## Formation energy, density and mean nearest-neighbour distance in crystals that contain boron

Calculations with PBEsol, performed in GPAW 26.7.0, provide the formation energy, density and mean nearest-neighbour distance of 19 crystals that contain boron, which are shown in the table.

| crystal | structure | formation energy (eV/atom) | density (g/cm³) | mean nearest-neighbour distance (Å) |
|---|---|---|---|---|
| Ga5BAs6 | P3m1 | -0.1510 | 5.21 | 2.36 |
| TiHgB2O6 | R-3 | -2.2175 | 5.85 | 1.54 |
| MnB | Pnma | -0.5248 | 6.70 | 1.97 |
| AlInB2Sb4 | P222 | 0.5638 | 6.60 | 2.50 |
| Ga2BSb3 | P3m1 | 0.1777 | 5.75 | 2.45 |
| TaMoB4 | P-6m2 | -0.5876 | 9.50 | 1.94 |
| B3BiAs2 | P3m1 | 0.3528 | 6.90 | 2.10 |
| AlB3Sb2As2 | Cmm2 | 0.2902 | 5.20 | 2.22 |
| AlBAsN | P3m1 | -0.5848 | 4.25 | 1.79 |
| TaB2 | P6_3/mmc | -0.7068 | 11.62 | 1.95 |
| LaSnB12 | P4/mmm | -0.1686 | 4.49 | 1.86 |
| AlInB3N5 | Cm | -0.7058 | 4.95 | 1.66 |
| CrFeB2 | Pmc2_1 | -0.4642 | 6.66 | 1.95 |
| Co4W4B2AsP | Pm | -0.3599 | 13.42 | 2.23 |
| Ni6Si2B | P-62m | -0.5360 | 7.73 | 2.21 |
| Rb4B4Se5S7 | P1 | -0.6845 | 3.45 | 2.25 |
| InBSb2 | R3m | 0.4317 | 6.06 | 2.42 |
| Al2B3As4P | Cm | -0.0600 | 4.20 | 2.13 |
| MnFeMo4B4 | P4/m | -0.5048 | 8.68 | 2.12 |

The formation energy ranges from -2.2175 eV/atom for TiHgB2O6 to 0.5638 eV/atom for AlInB2Sb4. A higher formation energy usually goes together with a larger mean nearest-neighbour distance in this table. Not every pair follows this rule. With -0.1686 eV/atom against -0.6845 eV/atom, LaSnB12 has a higher formation energy than Rb4B4Se5S7, but its mean nearest-neighbour distance is smaller: 1.86 Å compared with 2.25 Å. If the table is divided into the 4 crystals that contain antimony and the others, the mean formation energy of the two groups is 0.3659 eV/atom and -0.5269 eV/atom respectively.